Films that contain titanium: mean nearest-neighbour distance and density of states near the Fermi level

Tabulated are calculated mean nearest-neighbour distance and density of states near the Fermi level (PBE, the unnamed code) for 14 films that contain titanium.

```
crystal,crystal structure,film,mean nearest-neighbour distance (Å),DOS within 0.2 eV of the Fermi level (states/eV per atom)
Hf2TiCN2(010),Imm2,9.0 Å,2.1523,0.271
Hf2TiWC4(010),C2/m,7.9 Å,2.1144,0.308
TiTaC2(11-20),R-3m,7.8 Å,2.1266,0.365
TiNbO4(010),Cmmm,13.6 Å,1.9580,0.583
Ti2O(10-11),CdI2 type,11.4 Å,2.0950,0.589
TiNi4Si2Ge(010),–,"12 Å, Ti at the surface",2.3389,0.658
TiWCN(11-20),P3m1,4.4 Å,2.0368,0.665
TiAl2(100),Cmmm,7.9 Å,2.7538,0.777
TiAlCu2(110),P4mm,6.2 Å,2.5026,0.799
TiSi(010),–,"8 Å, Ti at the surface",2.6342,0.869
TiW2(100),C2/m,11.8 Å,2.6679,1.103
Ti2CuSi(010),–,"7 Å, Cu at the surface",2.4642,1.106
TiNbMo2(010),Imm2,8.9 Å,2.6411,1.120
TiAl2Ni(100),I4/mmm,4.3 Å,2.5715,1.127
```

Where the density of states near the Fermi level is higher, the mean nearest-neighbour distance is usually larger too. An exception is TiWCN(11-20): its density of states near the Fermi level is higher than that of Hf2TiCN2(010) (0.665 states/eV per atom against 0.271 states/eV per atom), yet its mean nearest-neighbour distance is smaller (2.0368 Å against 2.1523 Å). The mean density of states near the Fermi level is 0.402 states/eV per atom for the 4 crystals that contain carbon and 0.873 states/eV per atom for all others.